Band gaps for crystals that contain magnesium

I computed band gaps for 9 crystals that contain magnesium with HSE06, using Quantum ESPRESSO. The results are in the table. I relaxed all crystal structures with r2SCAN before these calculations. The mean atomic mass column comes straight from the formula.

```
crystal                    band gap (eV)  mean atomic mass (u)
MgMoN2 (P6_3/mmc)                  1.352                    37
Mg2C3 (Pnnm)                       2.444                    17
MgZn2O3 (P3m1)                     2.837                    34
MgH2 (Pnma)                        2.879                     9
Mg2AlAgS4 (I-42m)                  3.478                    39
MgHfO3 (R-3)                       6.287                    50
Mg2ZrSiO6 (R3)                     6.437                    26
CsMgF3 (cubic perovskite)          8.976                    43
KMgF3 (cubic perovskite)           9.572                    24
```

I find no clear relation between the mean atomic mass and the band gap in this table. The band gap ranges from 1.352 eV for MgMoN2 to 9.572 eV for KMgF3.